Crystals that contain gallium, calculated volume per atom and band gap

For 14 crystals that contain gallium, volume per atom and band gap were calculated with LDA using VASP 6.6.1. The results are listed below. Band gaps from LDA are typically underestimated relative to measurement.

| crystal | volume per atom (Å³) | band gap (eV) |
|---|---|---|
| Ga4InN5 (R3m) | 11.860 | 0.77 |
| AlGaIn2Sb3As (Pmm2) | 29.357 | 0.00 |
| Ga2SbAs (R3m) | 24.942 | 0.00 |
| Al3Ga5N8 (Pmm2) | 10.390 | 2.23 |
| AlGa5Sb4As2 (C222) | 26.000 | 0.19 |
| Al3Ga3WO12 (R3) | 9.337 | 3.07 |
| Al5GaSb3P3 (Cm) | 24.158 | 0.00 |
| AlGaIn2S6 (P-6m2) | 20.204 | 0.38 |
| AlGa2InAs4 (Amm2) | 23.494 | 0.37 |
| ScAl2GaN4 (R-3m) | 9.107 | 1.14 |
| AlGa4P5 (R3m) | 19.741 | 1.39 |
| GaAgO2 (R-3m) | 11.550 | 0.81 |
| Sc3GaO6 (R3) | 10.804 | 4.30 |
| GaInN2 (R-3m) | 10.712 | 0.54 |

Sc3GaO6 (volume per atom 10.804 Å³, band gap 4.30 eV) and GaInN2 (volume per atom 10.712 Å³, band gap 0.54 eV) match closely in volume per atom but not in band gap. The table shows a tendency for band gap to be smaller where volume per atom is larger.

Compare AlGa4P5 and GaInN2: AlGa4P5 has the larger volume per atom (19.741 Å³, 10.712 Å³), yet its band gap of 1.39 eV is larger than that of GaInN2, 0.54 eV. The 3 entries that contain oxygen have an average band gap of 2.73 eV, compared with 0.64 eV for all other entries.